# How sheets that contain sulfur compare: energy above the bulk and mean nearest-neighbour distance

Below are calculated energy above the bulk and mean nearest-neighbour distance for 12 sheets that contain sulfur. The calculations used PET-OMat-S+D3(BJ) and ran in UPET.

\begin{tabular}{lrrr}
\hline
crystal & form & energy above the bulk (J/m²) & mean nearest-neighbour distance (Å) \\
\hline
In3Se2S & single layer & 0.307 & 2.6020 \\
SnS2 & 5 layers & 0.326 & 2.5819 \\
Sb4Se3S3 & single layer & 0.335 & 2.7383 \\
Sb4Te2SeS3 & 3 layers & 0.347 & 2.7785 \\
Sn2TeSe2S & single layer & 0.361 & 2.7098 \\
Bi2TeSeS & 2 layers & 0.362 & 2.9398 \\
Pt3SnS8 & single layer & 0.491 & 2.4094 \\
W2MoSeS5 & single layer & 0.512 & 2.4183 \\
WMoTeS3 & single layer & 0.526 & 2.4529 \\
W2Se3S & single layer & 0.533 & 2.4711 \\
Mo2TeS3 & single layer & 0.537 & 2.4502 \\
PtS2 & 3 layers & 0.639 & 2.3889 \\
\hline
\end{tabular}

At the top for mean nearest-neighbour distance stands Bi2TeSeS, with 2.9398 Å. At the bottom stands PtS2, with 2.3889 Å. As a rule, the energy above the bulk goes down as the mean nearest-neighbour distance goes up. It is a tendency, not a law.

Bi2TeSeS and In3Se2S go against the trend. The mean nearest-neighbour distance is 2.9398 Å for Bi2TeSeS and 2.6020 Å for In3Se2S. But the energy above the bulk is 0.362 J/m² for Bi2TeSeS and 0.307 J/m² for In3Se2S, so it is higher for Bi2TeSeS. Pt3SnS8 and PtS2 nearly match in mean nearest-neighbour distance (2.4094 Å and 2.3889 Å). Their energy above the bulk values, 0.491 J/m² and 0.639 J/m², are far apart.